Work function and surface energy across films with (110) faces that contain tin

For 10 films with (110) faces that contain tin, work function and surface energy were calculated with PBEsol using GPAW. The results are tabulated below.

| crystal | crystal structure | film | work function (eV) | surface energy (J/m²) |
|---|---|---|---|---|
| SnAs(110) | rock salt | 10.1 Å | 4.6 | 0.70 |
| AuSn3(110) | P4/mmm | 8.4 Å | 4.4 | 0.55 |
| AgSn2(110) | I4/mmm | 11.4 Å | 4.3 | 0.59 |
| Ti2HgSn(110) | Pmmm | 4.8 Å | 4.3 | 1.24 |
| AuSn(110) | P4/mmm | 14.6 Å | 4.3 | 0.53 |
| MgNi2Sn(110) | Heusler | 12.9 Å | 4.2 | 1.17 |
| Li2AuSn(110) | F-43m | 9.1 Å | 4.1 | 0.81 |
| YAuSn(110) | half-Heusler | 7.0 Å | 4.1 | 1.39 |
| ZrNiSn(110) | half-Heusler | 8.6 Å | 4.0 | 2.10 |
| ZrCo2Sn(110) | Heusler | 4.4 Å | 3.8 | 1.68 |

The surface energy ranges from 0.53 J/m² for AuSn(110) to 2.10 J/m² for ZrNiSn(110). In most cases, the work function decreases as the surface energy increases. One exception is SnAs(110) compared with AuSn(110): its surface energy is higher (0.70 J/m² against 0.53 J/m²), but its work function is larger (4.6 eV against 4.3 eV). A further deviation concerns Ti2HgSn(110) and Li2AuSn(110). Although Ti2HgSn(110) has the higher surface energy (1.24 J/m², compared with 0.81 J/m² for Li2AuSn(110)), its work function is larger, at 4.3 eV compared with 4.1 eV for Li2AuSn(110).